Density, shear modulus, Poisson's ratio and Debye temperature of crystals that contain nickel, calculated

We calculated density, shear modulus, Poisson's ratio and Debye temperature for 17 crystals that contain nickel. The runs used SevenNet-0 in SevenNet 0.13.0. Results are in the table.

| crystal | structure | density (g/cm³) | shear modulus (GPa) | Poisson's ratio | elastic Debye temperature (K) |
|---|---|---|---|---|---|
| NiBi2 | C2/m | 11.0 | 9 | 0.4140 | 106.1 |
| MnCoNi5Ir | Pmmm | 10.8 | 61 | 0.3562 | 353.6 |
| Fe5Ni3 | C222 | 8.3 | 41 | 0.3537 | 330.9 |
| NiPt | P4/mmm | 15.7 | 71 | 0.3643 | 299.8 |
| Al4Ni3Ru | P4/mmm | 6.4 | 41 | 0.3933 | 367.5 |
| Fe2Ni2Pt3Rh | Cmmm | 14.3 | 73 | 0.3181 | 317.4 |
| NiGeAs | half-Heusler | 7.0 | 16 | 0.4327 | 202.5 |
| NiPd | Pmmn | 10.3 | 47 | 0.3858 | 301.6 |
| Ni2Pt2RhRu | C2 | 14.5 | 58 | 0.3943 | 282.5 |
| Ni4N | R-3m | 8.4 | 54 | 0.4079 | 401.1 |
| Ni4Si3Ge | P2_1/m | 6.5 | 36 | 0.3932 | 340.6 |
| NiAs2O6 | P-31m | 5.5 | 65 | 0.2960 | 527.9 |
| Ba2CoNiO5 | P4/mmm | 6.1 | 38 | 0.3341 | 342.4 |
| MnInNiRh | Pmmm | 9.2 | 33 | 0.3917 | 260.7 |
| Fe2CoNi2Pt3 | Cmmm | 14.1 | 59 | 0.3361 | 292.2 |
| NiTe | NiAs type | 8.4 | 12 | 0.4491 | 151.8 |
| InNi2CuBi | P3m1 | 9.6 | 16 | 0.4005 | 165.9 |

Fe2Ni2Pt3Rh has the highest shear modulus in the table, at 73 GPa. NiBi2 has the lowest, at 9 GPa. Crystals with a higher Poisson's ratio mostly have a lower shear modulus. The trend fails for Ni2Pt2RhRu and Ba2CoNiO5. Of the two, Ni2Pt2RhRu has the higher Poisson's ratio, at 0.3943 against 0.3341. Yet its shear modulus of 58 GPa is higher than the 38 GPa of Ba2CoNiO5. Ni4N and MnInNiRh are another exception. Ni4N has the higher Poisson's ratio (0.4079 against 0.3917), but its shear modulus is higher (54 GPa against 33 GPa). Grouped by whether they contain platinum: mean shear modulus is 65 GPa for the 4 that do and 36 GPa for those that do not. NiBi2 and Ni4N have nearly the same Poisson's ratio (0.4140 and 0.4079). Their shear modulus differs clearly: 9 GPa against 54 GPa.